Results for silicon-doped crystals that contain nitrogen: change in volume per atom, distance to the site's neighbours and substitution energy

Below are the change in volume per atom, distance to the site's neighbours and substitution energy of 9 silicon-doped crystals that contain nitrogen. All values were calculated with SevenNet-l3i5 using SevenNet.

| crystal | crystal structure | defect | change in volume (%) | mean distance to neighbours (Å) | substitution energy (eV) |
|---|---|---|---|---|---|
| Sc5InN6 | P-3m1 | Si-doped, cell of 36 atoms | 3.273 | 2.50 | 4.9 |
| InAlN2 | Cm | Si-doped, +1% biaxial strain in the (10-10) plane, cell of 32 atoms | 2.501 | 2.41 | 3.7 |
| ZnGeN2 | R3m | Si-doped, −0.8% biaxial strain in the (0001) plane, cell of 28 atoms | 2.979 | 2.26 | 3.5 |
| TiN | rock salt | Si-doped, cell of 54 atoms | -0.557 | 1.95 | 3.5 |
| Ca2HN | P-3m1 | Si-doped, cell of 36 atoms | 5.518 | 2.75 | 3.5 |
| AlIn5N6 | P3m1 | Si-doped, cell of 36 atoms | 3.241 | 2.45 | 2.9 |
| AlBN2 | Pmc2_1 | Si-doped, cell of 64 atoms | 1.338 | 1.76 | -0.1 |
| AlGa5PN5 | R3 | Si-doped, cell of 24 atoms | -0.841 | 1.88 | -0.4 |
| Ga2InN3 | P3m1 | Si-doped, cell of 36 atoms | -0.624 | 1.81 | -0.7 |

As a rule, a larger change in volume per atom goes with a larger distance to the site's neighbours in this table, though not in every case. Compared with Si-doped AlGa5PN5, Si-doped AlBN2 has the larger change in volume per atom (1.338 % against -0.841 %), yet its distance to the site's neighbours, at 1.76 Å against 1.88 Å, is smaller. The largest distance to the site's neighbours in the table belongs to Si-doped Ca2HN (2.75 Å), the smallest to Si-doped AlBN2 (1.76 Å). Neutral defects are assumed throughout, and the energies are for exchange of atoms with the pure elements.